**Elastic constant C33 and density of crystals that contain arsenic**

For 10 crystals that contain arsenic, elastic constant C33 and density as calculated with MACE-MPA-0+D3(BJ) using MACE. Mean atomic mass comes from the formula alone.

```
crystal        structure  C33 (GPa)  density (g/cm³)  mean atomic mass (u)
Al4SbAs2P           P3m1     161.68            3.641                    51
GaAlAs2             P3m1     162.84            4.465                    62
MgAsSe3              R-3      33.44            4.593                    67
Ga4SbAs2P           P3m1     154.66            5.100                    73
Y4As2O3            P-6m2     195.37            5.371                    61
SiPbAsP              R3m      72.32            5.373                    85
In4SbAs2P           P3m1     106.09            5.382                    95
Li2TaAsO6            R-3     289.64            6.211                    37
In2Tl2CdAs4Se        R3m      80.21            6.368                   113
InTl3CdAs4Se         R3m      72.61            6.828                   122
```

On the whole, the higher the mean atomic mass, the lower the elastic constant C33. Against the trend, In4SbAs2P has a higher mean atomic mass than MgAsSe3, 95 u against 67 u, while its elastic constant C33 of 106.09 GPa is higher than the 33.44 GPa of MgAsSe3.